The values in the table are computed ones: the distance to the site's neighbours and change in volume per atom of 12 chlorine-doped crystals, from PBEsol runs in VASP.

| crystal | crystal structure | defect | mean distance to neighbours (Å) | change in volume (%) |
|---|---|---|---|---|
| Mg2ZnCdS4 | Pm | Cl-doped, cell of 32 atoms | 2.8243 | 1.886 |
| Ag2IBr | R3m | Cl-doped, cell of 28 atoms | 2.5929 | −0.855 |
| TiO2 | Fd-3m | Cl-doped, cell of 24 atoms | 2.3659 | −3.010 |
| PbTiO3 | P4mm | Cl-doped, cell of 30 atoms | 2.3996 | 6.779 |
| NbN | NiAs type | Cl-doped, cell of 36 atoms | 2.3501 | 2.764 |
| Mg6TeSe3S2 | P3m1 | Cl-doped, cell of 48 atoms | 2.6470 | 0.336 |
| Ba2AgIO6 | Fm-3m | Cl-doped, cell of 40 atoms | 1.7542 | −2.845 |
| Cu2ZnSnSe4 | I-42m | Cl-doped, cell of 32 atoms | 2.5765 | 0.597 |
| Cd3HgTe4 | R3m | Cl-doped, cell of 32 atoms | 2.8803 | 0.408 |
| Cr2CdSe4 | spinel | Cl-doped, cell of 28 atoms | 2.6138 | 0.624 |
| CuSeCN | R3m | Cl-doped, cell of 32 atoms | 1.6017 | 4.152 |
| LiF | wurtzite | Cl-doped, cell of 36 atoms | 2.2540 | 4.301 |

For this set of crystals there is no obvious connection between the change in volume per atom and the distance to the site's neighbours. The change in volume per atom spans the range from −3.010 % for Cl-doped TiO2 to 6.779 % for Cl-doped PbTiO3.